**Calculated bulk modulus and volume per atom for crystals that contain zirconium**

Below are the bulk modulus and volume per atom of 19 crystals that contain zirconium, all computed with PBE+D3(BJ) using the unnamed code.

```
crystal             bulk modulus (GPa)  volume per atom (Å³)
ZrTeSe (P3m1)                    32.48                 26.46
ZrHf2TeSeS4 (Cm)                 32.97                 23.94
ZrTe2 (P6_3/mmc)                 33.94                 29.49
ZrSn3S8 (P-3m1)                  35.08                 22.49
ZrSnSe4 (P2/m)                   35.34                 25.18
ZrHf2Se6 (P-3m1)                 35.83                 24.30
ZrHfSe4 (P2/m)                   36.69                 24.33
Zr3Se5S (Cm)                     36.78                 23.96
Zr2Se3S (Cm)                     36.80                 23.77
ZrSeS (P-3m1)                    37.02                 23.04
ZrHf2Se2S4 (C2/m)                37.08                 22.71
Zr4Te3Se3S2 (P3m1)               37.66                 25.28
ZrHf2PtS8 (P-1)                  38.33                 20.80
ZrHfS4 (C2/m)                    39.25                 21.73
ZrTiS4 (P-3m1)                   40.95                 20.00
ZrNb2SnS8 (P3m1)                 43.19                 20.22
ZrWS4 (P-3m1)                    52.60                 19.38
ZrHfSi2O8 (C2/m)                 66.26                 12.55
Ba2ZrHfO6 (P4/mmm)              158.37                 14.75
```

ZrTe2 tops the table in volume per atom with 29.49 Å³, while ZrHfSi2O8 is at the bottom with 12.55 Å³. Crystals with a larger volume per atom mostly have a lower bulk modulus. Zr4Te3Se3S2 and ZrSn3S8 are an exception. With 25.28 Å³ against 22.49 Å³, Zr4Te3Se3S2 has the larger volume per atom, yet its bulk modulus of 37.66 GPa is higher than the 35.08 GPa of ZrSn3S8. Mean volume per atom: 26.29 Å³ for the 4 crystals that contain tellurium, 21.28 Å³ for the others. Calculations like these leave open whether all the crystals can be made. Some of them exist only on paper.